Table of mean nearest-neighbour distance, surface energy, band gap and ionisation energy for films with (001) faces that contain sulfur

For 9 films with (001) faces that contain sulfur, the mean nearest-neighbour distance, surface energy, band gap and ionisation energy below were calculated with PBE using VASP.

| crystal | crystal structure | film | mean nearest-neighbour distance (Å) | surface energy (J/m²) | band gap (eV) | ionisation energy (eV) |
|---|---|---|---|---|---|---|
| Li2SO4(001) | P2_1/c | 8.0 Å | 1.61 | 0.23 | 5.71 | 7.0 |
| ZnS2(001) | Pa-3 | 12.0 Å | 2.21 | 0.18 | 1.39 | 5.2 |
| MoSBr(001) | F-43m | 15.1 Å | 2.48 | 0.25 | 0.53 | 4.9 |
| SnS2(001) | Fd-3m | 5.3 Å | 2.50 | 0.28 | 1.16 | 5.9 |
| MgS(001) | rock salt | 7.8 Å | 2.56 | 0.42 | 2.74 | 5.6 |
| Na4SnS4(001) | P-42_1c | 10.5 Å | 2.59 | 0.35 | 2.06 | 5.9 |
| PbS(001) | rock salt | 18.1 Å | 2.79 | 0.15 | 1.15 | 4.5 |
| SrS(001) | rock salt | 12.1 Å | 2.99 | 0.38 | 2.54 | 4.6 |
| BaS(001) | rock salt | 19.3 Å | 3.16 | 0.31 | 2.11 | 4.2 |

Where the mean nearest-neighbour distance is larger, the ionisation energy is mostly lower. The tendency fails for Na4SnS4(001) compared with MoSBr(001): mean nearest-neighbour distance 2.59 Å against 2.48 Å, yet ionisation energy 5.9 eV against 4.9 eV, so its ionisation energy is higher despite its larger mean nearest-neighbour distance. The largest mean nearest-neighbour distance belongs to BaS(001) (3.16 Å), the smallest mean nearest-neighbour distance to Li2SO4(001) (1.61 Å).